On the maximum atomic spin moment and density of states near the Fermi level of manganese-doped crystals

Calculations with HSE06 in the unnamed plane-wave code yield the maximum atomic spin moment and density of states near the Fermi level of 12 manganese-doped crystals, which the table collects.

| crystal | crystal structure | defect | max. spin moment of an atom (μB) | DOS within 0.4 eV of the Fermi level (states/eV per atom) |
|---|---|---|---|---|
| TiIr3 | Cu3Au type | Mn-doped, cell of 32 atoms | 4.085 | 0.580 |
| Cu3Sn | P6_3/mmc | Mn-doped, cell of 24 atoms | 4.312 | 0.233 |
| NiSi2 | fluorite | Mn-doped, cell of 24 atoms | 4.057 | 0.173 |
| AlRu | CsCl type | Mn-doped, cell of 32 atoms | 3.700 | 0.499 |
| Ti4As3 | I-43d | Mn-doped, cell of 28 atoms | 4.154 | 0.324 |
| NbC | rock salt | Mn-doped, cell of 32 atoms | 3.932 | 0.325 |
| Mo2C | P-31m | Mn-doped, cell of 27 atoms | 3.774 | 0.431 |
| FePt3 | P4/mmm | Mn-doped, cell of 32 atoms | 4.448 | 0.477 |
| WSi2 | I4/mmm | Mn-doped, cell of 27 atoms | 4.062 | 0.191 |
| FeGe2 | I4/mcm | Mn-doped, cell of 24 atoms | 3.785 | 0.264 |
| Ti2O | CdI2 type | Mn-doped, cell of 27 atoms | 4.091 | 0.225 |
| CuAu | P4/mmm | Mn-doped, cell of 32 atoms | 4.504 | 0.247 |

- No crystal here exceeds Mn-doped CuAu in maximum atomic spin moment, and none falls below Mn-doped AlRu.
- In this table, the maximum atomic spin moment and the density of states near the Fermi level are not related in any clear way.
- Similar maximum atomic spin moments, 4.085 μB and 4.091 μB, go with clearly different densities of states near the Fermi level in Mn-doped TiIr3 and Mn-doped Ti2O: 0.580 states/eV per atom and 0.225 states/eV per atom.